Table of bulk modulus, shear modulus and lattice parameter a for crystals of space group F-43m

Listed here are 6 crystals of space group F-43m with their bulk modulus, shear modulus and lattice parameter a, as calculated with PBE+U in the unnamed plane-wave code.

| crystal | bulk modulus (GPa) | shear modulus (GPa) | a (Å) |
|---|---|---|---|
| HfGeO4 | 94 | 18.19 | 8.527 |
| ZrSiO4 | 103 | 20.20 | 8.290 |
| SnSiO4 | 105 | 21.85 | 8.177 |
| TiSiO4 | 111 | 25.88 | 7.960 |
| SiGeO4 | 126 | 39.78 | 7.730 |
| BaSrZrTiO6 | 158 | 95.14 | 8.183 |

The largest lattice parameter a in the table belongs to HfGeO4 (8.527 Å), the smallest to SiGeO4 (7.730 Å). Where one crystal has a larger lattice parameter a than another, its bulk modulus is usually lower. The tendency does not hold for BaSrZrTiO6 and TiSiO4: with 8.183 Å the lattice parameter a of BaSrZrTiO6 is larger than the 7.960 Å of TiSiO4, while the bulk modulus of BaSrZrTiO6, 158 GPa, is higher than that of TiSiO4, 111 GPa. Compare SnSiO4 and BaSrZrTiO6: similar lattice parameter a, 8.177 Å and 8.183 Å, but distinctly different bulk modulus, 105 GPa and 158 GPa.